### Surface energy and mean nearest-neighbour distance for a set of films that contain hafnium

The table lists 10 films that contain hafnium with their surface energy and mean nearest-neighbour distance, all calculated with PET-OMAD-S in UPET.

| crystal | crystal structure | film | surface energy (J/m²) | mean nearest-neighbour distance (Å) |
|---|---|---|---|---|
| HfNb2C3(100) | C2/m | 4.8 Å | 3.5 | 2.1678 |
| Hf3NbN4(100) | C2/m | 10.4 Å | 2.4 | 2.1296 |
| HfVN2(11-20) | P-6m2 | 7.4 Å | 2.4 | 2.0192 |
| Hf3Ge2(100) | P4/mbm | 10.6 Å | 2.2 | 2.6736 |
| HfPtSi(110) | half-Heusler | 6.5 Å | 2.1 | 2.5155 |
| HfMoN2(100) | Pnnm | 7.5 Å | 2.1 | 2.1408 |
| HfV3(010) | Cmmm | 9.2 Å | 1.7 | 2.5362 |
| Zr2HfN3(110) | I4/mmm | 9.1 Å | 1.4 | 2.1906 |
| HfGeTe4(110) | Cmc2_1 | 7.7 Å | 0.6 | 2.7163 |
| Ba2HfSe4(100) | I4/mmm | 5.1 Å | 0.3 | 2.7399 |

On the whole, the surface energy falls as the mean nearest-neighbour distance rises: where the mean nearest-neighbour distance is larger, the surface energy tends to be lower. Hf3Ge2(100) and Zr2HfN3(110) go the other way. Although the mean nearest-neighbour distance of Hf3Ge2(100) is larger (2.6736 Å versus 2.1906 Å), its surface energy of 2.2 J/m² is higher than the 1.4 J/m² found for Zr2HfN3(110). Of the crystals in the table, HfNb2C3(100) has the highest surface energy, 3.5 J/m², and Ba2HfSe4(100) the lowest, 0.3 J/m². The mean nearest-neighbour distance is almost equal for HfNb2C3(100) (2.1678 Å) and Zr2HfN3(110) (2.1906 Å), but the surface energy is 3.5 J/m² for the first and 1.4 J/m² for the second.